Isotopically pure lattice thermal conductivity at 300 K, minimum optical phonon frequency and maximum zone-centre phonon frequency without LO shift across crystals of three elements

The table below lists the isotopically pure lattice thermal conductivity at 300 K, minimum optical phonon frequency and maximum zone-centre phonon frequency without LO shift of 10 crystals of three elements, all calculated with PET-MAD-S 1.6+D3(BJ) in UPET.

| crystal | lattice thermal conductivity at 300 K, single isotopes (W/(m K)) | min. optical phonon at Γ (cm⁻¹) | max. phonon at Γ, no LO shift (cm⁻¹) |
|---|---|---|---|
| NaCoO2 (R-3m) | 44.3 | 209.9 | 583 |
| TiSiC2 (R3m) | 179.1 | 197.6 | 799 |
| ScInO3 (R32) | 11.9 | 170.4 | 636 |
| LuSc3N4 (P-43m) | 31.5 | 159.9 | 604 |
| AlBP2 (P3m1) | 70.0 | 137.8 | 706 |
| GaInO3 (P6_3/mmc) | 23.9 | 88.8 | 681 |
| AlInP2 (P3m1) | 40.0 | 77.2 | 416 |
| AlInAs2 (P-4m2) | 24.9 | 74.8 | 353 |
| InCuO2 (P6_3/mmc) | 16.8 | 34.3 | 723 |
| MoSeS (P-6m2) | 55.4 | 13.7 | 433 |

Isotopically pure lattice thermal conductivity at 300 K runs from 11.9 W/(m K) for ScInO3 up to 179.1 W/(m K) for TiSiC2. No obvious pattern links the isotopically pure lattice thermal conductivity at 300 K of these crystals to their minimum optical phonon frequency.